Table of minimum direct gap and density for a set of crystals that contain indium

For this screening we calculated the minimum direct gap and density of 12 crystals that contain indium using PBEsol as implemented in GPAW, and the results are collected in the table.

```
crystal     structure  minimum direct gap (eV)  density (g/cm³)
In3BiO6            R3                      2.3            7.976
VInO4          I4_1/a                      1.7            5.845
In4Si3O12       I-43d                      1.4            5.235
InAgAsCl          R3m                      0.2            5.074
AlIn3As3P        P3m1                      0.3            5.006
Al2GaInSb4         Pm                      0.2            4.992
GaInAsP           R3m                      0.3            4.984
Al2InN3        Cmc2_1                      2.2            4.895
KInPI             R3m                      1.2            4.308
Al2In2SeS3         Pm                      1.7            4.306
GaInS3             Cc                      1.2            3.920
RbCaInP2        P-4m2                      0.9            3.023
```

Across this set, knowing the minimum direct gap of a crystal says little about its density. The density spans from 3.023 g/cm³ for RbCaInP2 up to 7.976 g/cm³ for In3BiO6. For the 3 entries that contain oxygen, the mean density comes to 6.352 g/cm³, while the remaining crystals average 4.501 g/cm³. The calculations cover every crystal listed, but they don't show whether each one can be made, and some exist only on paper so far.